### Crystals that contain oxygen: band gap and formation energy

Below are the band gap and formation energy for 14 crystals that contain oxygen. All values were calculated with PBE using the unnamed plane-wave code.

\begin{tabular}{lrrr}
\hline
crystal & structure & band gap (eV) & formation energy (eV/atom) \\
\hline
NaLiAl2O4 & C222\_1 & 4.1 & -2.62 \\
BaSr2Zr2SnO9 & Cmmm & 3.7 & -2.90 \\
LaAlO3 & cubic perovskite & 3.5 & -3.27 \\
Y2TaAsO8 & Cm & 2.6 & -2.66 \\
LaTaO4 & P-4m2 & 2.1 & -2.88 \\
HfSnO4 & R-3m & 2.0 & -2.36 \\
MgZn3O4 & Pm & 1.3 & -1.72 \\
HfMoO5 & I4mm & 1.0 & -2.44 \\
Al2CuAuO4 & P-6m2 & 1.0 & -1.95 \\
ScTiIn2O6 & I4/m & 0.0 & -2.17 \\
ZnCd2SnO4 & P4mm & 0.0 & -0.93 \\
Nb5O12 & C2 & 0.0 & -2.54 \\
Mg4Hg3O7 & R-3m & 0.0 & -1.51 \\
Ba3HfPb2O9 & P4/mmm & 0.0 & -2.20 \\
\hline
\end{tabular}

For the formation energy, the extremes are ZnCd2SnO4 at -0.93 eV/atom and LaAlO3 at -3.27 eV/atom. On the whole, the band gap is smaller where the formation energy is higher. The tendency does not hold for MgZn3O4 and Nb5O12: MgZn3O4 has the higher formation energy, -1.72 eV/atom against -2.54 eV/atom, but a larger band gap, 1.3 eV against 0.0 eV.